# Point defects in crystals that contain phosphorus, calculated distance to the site's neighbours and change in volume per atom

The table lists distance to the site's neighbours and change in volume per atom for 20 point defects in crystals that contain phosphorus, calculated with PBE in VASP 6.6.1.

```
crystal,crystal structure,defect,mean distance to neighbours (Å),change in volume (%)
Al4AsP3,R3m,"C-doped, cell of 32 atoms",2.0159,-4.06
AlGa3P4,P-4m2,"C-doped, cell of 32 atoms",2.0470,-3.03
SnP2O7,P-1,"As-doped, cell of 40 atoms",2.2802,2.61
Al4GaAsP4,Cm,"Si-doped, cell of 30 atoms",2.4285,0.91
Al3P2N,P3m1,"Ge-doped, cell of 24 atoms",2.5088,8.54
TaNb3P4,Cm,"W-doped, cell of 24 atoms",2.5112,-0.92
Ga3SbP2,P3m1,"S-doped, cell of 36 atoms",2.5468,0.74
AlIn2P3,P3m1,12.5% Hg,2.5626,-0.37
AlInSbP,P3m1,"Ge-doped, cell of 36 atoms",2.5633,0.02
Ga4SbAsP2,P3m1,25% Hg,2.5711,4.61
NbP,I4_1md,"Hf-doped, cell of 36 atoms",2.5864,0.74
Nb4AsP3,C2,25% Hf,2.6205,3.30
AlIn2As2P,P3m1,"Sn-doped, cell of 24 atoms",2.6348,1.42
Ga3Sb2P,P3m1,5.56% Hg,2.6521,0.43
ZrRuP,P-62m,16.7% As,2.7034,1.33
InP,Imm2,"Sn-doped, −1.2% biaxial strain in the (110) plane, cell of 32 atoms",2.7386,1.34
Ga3In4As6P,R3m,8.33% Pb,2.7681,1.12
In4Sb3P,P-43m,"Sn-doped, cell of 32 atoms",2.8342,0.75
In2SbP,Pmm2,25% Te,2.9586,2.07
Ca2PI,R-3m,14.3% Se,3.1530,-2.89
```

Of the crystals listed, Ge-doped Al3P2N has the largest change in volume per atom (8.54 %) and C-doped Al4AsP3 the smallest change in volume per atom (-4.06 %). In this set, the change in volume per atom does not follow the distance to the site's neighbours in any clear way. Similar distance to the site's neighbours does not mean similar change in volume per atom: Ge-doped Al3P2N and S-doped Ga3SbP2 have 2.5088 Å and 2.5468 Å, but 8.54 % and 0.74 %.